## Bulk modulus and transverse speed of sound for crystals that contain selenium, as calculated

Calculations with PBEsol in CP2K give the bulk modulus and transverse speed of sound for the 14 crystals that contain selenium in the table below.

<table>
<tr><th>crystal</th><th>structure</th><th>bulk modulus (GPa)</th><th>transverse speed of sound (km/s)</th></tr>
<tr><td>PtSe</td><td>P4_2/mmc</td><td>115</td><td>1.454</td></tr>
<tr><td>Pd3Se2</td><td>R32</td><td>107</td><td>2.015</td></tr>
<tr><td>Zn2SeO</td><td>P-4m2</td><td>93</td><td>2.306</td></tr>
<tr><td>HfTiSe4</td><td>Pc</td><td>64</td><td>2.073</td></tr>
<tr><td>Ge6Te2Se3S</td><td>C2/m</td><td>60</td><td>2.777</td></tr>
<tr><td>CdSe</td><td>zinc blende</td><td>52</td><td>1.674</td></tr>
<tr><td>GeSnTeSe</td><td>P4/mmm</td><td>52</td><td>2.357</td></tr>
<tr><td>Cd4TeSe2S</td><td>P3m1</td><td>50</td><td>1.605</td></tr>
<tr><td>ScTlSe2</td><td>R-3m</td><td>49</td><td>2.074</td></tr>
<tr><td>Ba2CuTeSe6</td><td>I4/m</td><td>45</td><td>1.595</td></tr>
<tr><td>Ge4TeSe3</td><td>R3m</td><td>45</td><td>2.254</td></tr>
<tr><td>Ca4Te3Se</td><td>Pm-3m</td><td>44</td><td>2.611</td></tr>
<tr><td>SiGeSe2S2</td><td>C2</td><td>23</td><td>2.050</td></tr>
<tr><td>CsLiSe</td><td>P4/nmm</td><td>19</td><td>1.746</td></tr>
</table>

We find no clear connection between the bulk modulus and the transverse speed of sound of these crystals. The bulk modulus is highest for PtSe, at 115 GPa, and lowest for CsLiSe, at 19 GPa.